### Films that contain phosphorus: electron affinity, mean nearest-neighbour distance, surface energy and minimum direct gap

For 19 films that contain phosphorus, the table gives the electron affinity, mean nearest-neighbour distance, surface energy and minimum direct gap as calculated with PBEsol in VASP.

| crystal | crystal structure | film | electron affinity (eV) | mean nearest-neighbour distance (Å) | surface energy (J/m²) | minimum direct gap (eV) |
|---|---|---|---|---|---|---|
| BPC2(110) | P222_1 | 14.3 Å | 4.68 | 1.656 | 2.1 | 0.4 |
| AlGa4As4P(100) | Imm2 | 6.0 Å | 4.96 | 2.406 | 0.8 | 0.5 |
| Sb4AsPS4(010) | Cm | 5.9 Å | 4.67 | 2.390 | 0.6 | 0.5 |
| Al3In2P5(11-20) | R3m | 6.0 Å | 5.00 | 2.395 | 0.9 | 0.6 |
| CdGeAsP(11-20) | R3m | 8.2 Å | 4.65 | 2.361 | 0.5 | 0.6 |
| Ga3In2P5(11-20) | R3m | 5.9 Å | 4.90 | 2.391 | 0.8 | 0.6 |
| CaZn2P2(11-20) | P-3m1 | 6.0 Å | 3.55 | 2.464 | 0.9 | 0.9 |
| In3As2P(100) | I-4m2 | 6.4 Å | 4.60 | 2.587 | 0.6 | 0.9 |
| Ga5As4P(100) | Imm2 | 7.9 Å | 4.06 | 2.395 | 0.7 | 1.0 |
| Al3SbPN(010) | Cm | 7.3 Å | 4.04 | 2.073 | 0.6 | 1.0 |
| In5SbP4(11-20) | R3m | 8.5 Å | 3.94 | 2.555 | 0.5 | 1.1 |
| Ga5SbAs2P2(010) | Cm | 8.0 Å | 4.10 | 2.387 | 0.7 | 1.1 |
| AlInSbP(11-20) | R3m | 8.5 Å | 4.08 | 2.470 | 0.6 | 1.1 |
| Cd2PI(11-20) | R3m | 8.7 Å | 3.95 | 2.560 | 0.3 | 1.4 |
| AlP(110) | zinc blende | 15.5 Å | 4.60 | 2.350 | 1.0 | 1.6 |
| GaP(110) | zinc blende | 17.3 Å | 4.33 | 2.340 | 0.9 | 1.6 |
| AlGa2As2P(100) | I-4m2 | 4.0 Å | 3.81 | 2.351 | 0.6 | 1.6 |
| GaAlP2(100) | Pmn2_1 | 7.7 Å | 3.91 | 2.321 | 0.8 | 1.8 |
| GaIn3P4(010) | Cm | 4.1 Å | 3.72 | 2.389 | 0.5 | 1.9 |

The electron affinity is largest for Al3In2P5(11-20) and smallest for CaZn2P2(11-20): 5.00 eV against 3.55 eV. The minimum direct gap and the electron affinity mostly move in opposite directions in this table. The tendency fails for AlP(110) against CaZn2P2(11-20): the minimum direct gap of AlP(110) is larger (1.6 eV versus 0.9 eV), and still its electron affinity is larger (4.60 eV versus 3.55 eV).